Results for films with (11-20) faces: electron affinity and band gap

For 7 films with (11-20) faces we calculated the electron affinity and band gap with revPBE in Quantum ESPRESSO, and the results are in the table below. Before these calculations, all structures were relaxed with PBE.

```
crystal	crystal structure	film	electron affinity (eV)	band gap (eV)
BiSb(11-20)	R3m	11.2 Å	4.2	0.167
AlBSbAs(11-20)	R3m	7.8 Å	4.2	0.666
Al2PN(11-20)	P3m1	7.0 Å	3.6	1.611
CsGeBr3(11-20)	R3m	16.0 Å	3.4	2.106
NaBiS2(11-20)	R-3m	4.1 Å	2.5	2.348
AlBN2(11-20)	R3m	8.6 Å	2.4	2.516
Y2O3(11-20)	P-3m1	11.0 Å	1.4	2.726
```

There is a rough trend that the band gap is smaller where the electron affinity is larger. Y2O3(11-20) comes out with the largest band gap, at 2.726 eV, while BiSb(11-20) has the smallest band gap, at 0.167 eV.